## Overview of change in volume per atom and distance to the site's neighbours in point defects in crystals that contain indium

The change in volume per atom and distance to the site's neighbours shown here for 11 point defects in crystals that contain indium come from PBE calculations run in the unnamed code.

```
crystal      crystal structure                      defect  change in volume (%)  mean distance to neighbours (Å)
YSc5In2N8                  R3m  Si-doped, cell of 48 atoms                  4.40                             2.64
AlGaIn2O6                   R3  Sn-doped, cell of 40 atoms                  3.62                             2.10
Al2InSb3                    Cm  Sn-doped, cell of 24 atoms                  2.91                             2.90
InN                   wurtzite                    12.5% Pb                  2.82                             2.28
AlGaInBSb4                  Cm  Pb-doped, cell of 32 atoms                  2.29                             2.95
In3SbAs2                    Pm  Te-doped, cell of 24 atoms                  1.38                             2.95
AlGa2In2Sb5                R3m  Ge-doped, cell of 40 atoms                  0.59                             2.78
YSc2Al2InN6                 P1                     16.7% C                  0.49                             2.18
Sc3InN4                 P4/mmm  Cd-doped, cell of 32 atoms                  0.31                             2.37
Ga3InAs4                  Amm2  Zn-doped, cell of 32 atoms                 -1.92                             2.45
In2SbP                     R3m                      25% Cd                 -2.07                             2.77
```

Averaged over the 5 crystals that contain antimony, the distance to the site's neighbours is 2.87 Å. For the rest it is 2.34 Å. No clear relation between change in volume per atom and distance to the site's neighbours can be seen in this table.